### Table of density of states near the Fermi level and outward shift of the neighbours for point defects in crystals that contain platinum

Below are 14 point defects in crystals that contain platinum with their density of states near the Fermi level and outward shift of the neighbours. Every value comes from a PBEsol calculation in the unnamed code.

```
crystal      crystal structure                                                                      defect  DOS within 0.4 eV of the Fermi level (states/eV per atom)  mean outward shift of neighbours (Å)
PdPt3Si2Ge2                 Pm                                         Ge-on-Pd antisite, cell of 32 atoms                                                       0.31                                 0.044
Ti2NiPtSi2              Pmn2_1                          Pt-on-Ti antisite (11-fold site), cell of 24 atoms                                                       0.59                                 0.005
MnPt7                    Fm-3m                                                Mn vacancy, cell of 31 atoms                                                       1.11                                -0.022
Sc2MnPt9                P4/mmm                                         Mn-on-Sc antisite, cell of 24 atoms                                                       0.74                                -0.020
YGa3Pt                   I-4m2                                          Y-on-Pt antisite, cell of 25 atoms                                                       0.38                                 0.183
Pd5PtSi3                  Amm2                 Pt-on-Si antisite (next to 7 Pd and 2 Pt), cell of 36 atoms                                                       0.37                                 0.128
ZnAgPt2                   Pmmm  Pt-on-Zn antisite, +1% biaxial strain in the (100) plane, cell of 32 atoms                                                       0.45                                 0.015
Ta8Pt                   I4/mmm                           Pt-on-Ta antisite (8-fold site), cell of 27 atoms                                                       0.83                                 0.013
PtIrSiGe                Pmc2_1                                         Ir-on-Si antisite, cell of 32 atoms                                                       0.37                                 0.047
La8Pt5Ir                   I-4                           Ir-on-Pt antisite (site 2 of 2), cell of 28 atoms                                                       0.82                                -0.063
Ni3PtSi4                    Pm                           Pt-on-Ni antisite (site 2 of 3), cell of 32 atoms                                                       0.27                                 0.067
FeCo2Pt                   Pmmm                                         Co-on-Pt antisite, cell of 32 atoms                                                       1.13                                -0.053
Fe7Pt                    Im-3m                                 Fe vacancy (next to 8 Fe), cell of 31 atoms                                                       0.84                                -0.065
Cu4Pt                     Immm                 Pt-on-Cu antisite (next to 8 Cu and 4 Pt), cell of 35 atoms                                                       0.40                                 0.039
```

Crystals with a larger outward shift of the neighbours mostly have a lower density of states near the Fermi level. Compare the Y-on-Pt antisite in YGa3Pt with the Ge-on-Pd antisite in PdPt3Si2Ge2: a larger outward shift of the neighbours for the Y-on-Pt antisite in YGa3Pt (0.183 Å against 0.044 Å) comes with a higher density of states near the Fermi level (0.38 states/eV per atom against 0.31 states/eV per atom).

The Co-on-Pt antisite in FeCo2Pt has the highest density of states near the Fermi level in the table, 1.13 states/eV per atom, and the Pt-on-Ni antisite in Ni3PtSi4 has the lowest, at 0.27 states/eV per atom. Among the 5 crystals that contain silicon, the mean density of states near the Fermi level is 0.38 states/eV per atom. The other crystals give a mean of 0.74 states/eV per atom.